For 12 crystals that contain gold, the density of states near the Fermi level, density and volume per atom were calculated with PBE using VASP, and the results are given below.

| crystal | DOS within 0.2 eV of the Fermi level (states/eV per atom) | density (g/cm³) | volume per atom (Å³) |
|---|---|---|---|
| AuPt (WC type) | 0.544 | 19.444 | 16.7 |
| CuAu5Sn2 (Pmm2) | 0.295 | 13.823 | 19.3 |
| CdNi2Au2Ge (P-6m2) | 0.626 | 12.336 | 15.6 |
| TiAu (Pmma) | 0.871 | 11.891 | 17.1 |
| ZrInFeAu (P4mm) | 0.514 | 10.371 | 18.4 |
| FeAuP (P-62m) | 0.830 | 10.230 | 15.4 |
| Cd2AuPtGe2 (R-3m) | 0.335 | 9.847 | 21.4 |
| AgAuSn2 (P-3m1) | 0.378 | 9.399 | 23.9 |
| YVCoAu (Amm2) | 0.711 | 8.539 | 19.2 |
| AlAuN2 (R3m) | 0.607 | 8.261 | 12.7 |
| InAuTe2 (P3m1) | 0.226 | 6.722 | 35.0 |
| SrAuSi3 (I4mm) | 0.255 | 6.215 | 19.7 |

A larger volume per atom generally went together with a lower density of states near the Fermi level. Against this tendency, the density of states near the Fermi level of TiAu (0.871 states/eV per atom) was higher than that of AlAuN2 (0.607 states/eV per atom), even though its volume per atom was larger (17.1 Å³ against 12.7 Å³). YVCoAu also departed from the tendency when compared with AuPt. Its volume per atom was larger (19.2 Å³ against 16.7 Å³), but its density of states near the Fermi level was higher (0.711 states/eV per atom against 0.544 states/eV per atom). InAuTe2 had the largest volume per atom in the table (35.0 Å³), and AlAuN2 had the smallest volume per atom (12.7 Å³).